**Table of formation energy, mean nearest-neighbour distance and density for crystals of three elements**

I ran r2SCAN+SOC calculations in the unnamed code for 20 crystals of three elements. The table gives their formation energy, mean nearest-neighbour distance and density. Unlike the other columns, the mean atomic mass is fixed by the formula.

```
crystal    structure  formation energy (eV/atom)  mean nearest-neighbour distance (Å)  density (g/cm³)  mean atomic mass (u)
MoSi2C3         P3m1                        0.04                                1.909              4.7                  31.4
Ti3MoN4         Pmmm                       -1.52                                2.107              6.4                  36.9
Nb4V2C3        P-3m1                       -0.56                                2.129              7.2                  56.6
TaVN2           Pmm2                       -1.29                                2.137             11.1                  65.0
ZrTiN2         P-6m2                       -1.80                                2.192              6.4                  41.8
Nb5MoN6        P-6m2                       -1.12                                2.195              8.5                  53.7
HfNb5N6        P-6m2                       -1.39                                2.212              9.3                  60.6
ZrHf2N          Cmmm                       -1.05                                2.235             10.9                 115.6
TaNb3C4        Pm-3m                       -0.70                                2.238              9.4                  63.5
Hf3C2N         P-3m1                       -1.46                                2.280             13.0                  95.6
Mg3SeS2         Imm2                       -1.59                                2.471              2.5                  36.0
TiAl2W5        P-4m2                       -0.13                                2.554             13.7                 127.6
Al3Cu2Sn        Fmm2                       -0.03                                2.581              5.7                  54.5
TiAl2Ru3      P4/mmm                       -0.79                                2.604              8.2                  67.5
AlCuSn          Ima2                        0.06                                2.644              6.7                  69.7
InRu2W       Heusler                        0.10                                2.720             13.4                 125.2
Zn2HgTe3  I2_12_12_1                       -0.30                                2.721              7.1                 119.0
In3Ru2Pb        Pmma                        0.01                                2.761              9.6                 125.6
In7Au4Pd       P-43m                       -0.28                                2.804             10.4                 141.5
InAu6Bi5         R32                       -0.03                                2.855             12.8                 195.1
```

Crystals with a higher mean atomic mass mostly have a larger mean nearest-neighbour distance as well. It is a tendency, not a strict rule. TaVN2 and Mg3SeS2 go against this. TaVN2 has the higher mean atomic mass, 65.0 u against 36.0 u. Yet its mean nearest-neighbour distance is smaller, 2.137 Å against 2.471 Å. ZrHf2N and Al3Cu2Sn also go against the tendency. With 115.6 u against 54.5 u, ZrHf2N has the higher mean atomic mass. Its mean nearest-neighbour distance of 2.235 Å is still smaller than the 2.581 Å of Al3Cu2Sn. InAu6Bi5 has the largest mean nearest-neighbour distance in the table, at 2.855 Å. MoSi2C3 has the smallest, at 1.909 Å.